The maximum gap near the Fermi level and distance to the site's neighbours of 10 scandium-doped crystals were calculated with PBEsol, using the unnamed plane-wave code, and are given in the table.

| crystal | crystal structure | defect | max. gap near the Fermi level (eV) | mean distance to neighbours (Å) |
|---|---|---|---|---|
| CaHgSO | P6_3mc | Sc-doped, +1.6% biaxial strain in the (0001) plane, cell of 32 atoms | 0.68 | 2.032 |
| PbTe | rock salt | Sc-doped, cell of 32 atoms | 0.80 | 2.998 |
| LuTa2InO8 | P2 | Sc-doped, cell of 48 atoms | 3.62 | 2.127 |
| GaP | zinc blende | Sc-doped, cell of 32 atoms | 1.37 | 2.508 |
| LiNbO3 | R3c | Sc-doped, cell of 40 atoms | 3.05 | 2.120 |
| ZrHf3O8 | Pmm2 | Sc-doped, cell of 24 atoms | 4.37 | 2.086 |
| K2NaAlF6 | Fm-3m | Sc-doped, cell of 40 atoms | 6.91 | 1.984 |
| CdAs2 | I4_122 | Sc-doped, cell of 24 atoms | 0.28 | 2.687 |
| GaSb | zinc blende | Sc-doped, cell of 32 atoms | 0.24 | 2.794 |
| AlAgS2 | P3m1 | Sc-doped, cell of 36 atoms | 1.68 | 2.552 |

Maximum gap near the Fermi level is largest for Sc-doped K2NaAlF6 (6.91 eV) and smallest for Sc-doped GaSb (0.24 eV). A larger distance to the site's neighbours generally goes with a smaller maximum gap near the Fermi level here, though not in every case. Sc-doped LuTa2InO8 and Sc-doped CaHgSO go against this: Sc-doped LuTa2InO8 has the larger distance to the site's neighbours (2.127 Å against 2.032 Å) but the larger maximum gap near the Fermi level (3.62 eV against 0.68 eV).